Calculated formation energy, density, volume per atom and band gap of crystals of space group Fddd

Calculations with PBE, carried out in VASP, provide the formation energy, density, volume per atom and band gap of the 9 crystals of space group Fddd listed below. Band gaps calculated with PBE are usually smaller than measured ones.

| crystal | formation energy (eV/atom) | density (g/cm³) | volume per atom (Å³) | band gap (eV) |
|---|---|---|---|---|
| CsC8 | -0.1718 | 2.92 | 14.493 | 0.00 |
| NbSi2 | -0.5341 | 5.58 | 14.790 | 0.00 |
| ZrGa2 | -0.3269 | 6.81 | 18.760 | 0.00 |
| NbSn2 | -0.1339 | 8.02 | 22.788 | 0.00 |
| VSn2 | -0.0545 | 7.78 | 20.516 | 0.00 |
| ZrSb2 | -0.4177 | 7.88 | 23.513 | 0.00 |
| TiAl2 | -0.1752 | 3.38 | 16.662 | 0.00 |
| TiSi2 | -0.5560 | 4.06 | 14.167 | 0.00 |
| TiBrCl | -1.0321 | 3.99 | 22.655 | 0.84 |

The data indicate that density and volume per atom tend to increase together. A higher density is mostly accompanied by a larger volume per atom. The tendency is not followed by NbSi2 and TiBrCl. Here NbSi2 has the higher density, 5.58 g/cm³ compared with 3.99 g/cm³, while its volume per atom of 14.790 Å³ is smaller than the value of 22.655 Å³ for TiBrCl. The density of a crystal is its mean atomic mass divided by its volume per atom. For mass in u and volume in Å³, a factor of 1.6605 converts the result to g/cm³. Of the crystals in the table, ZrSb2 has the largest volume per atom, at 23.513 Å³, and TiSi2 has the smallest, at 14.167 Å³.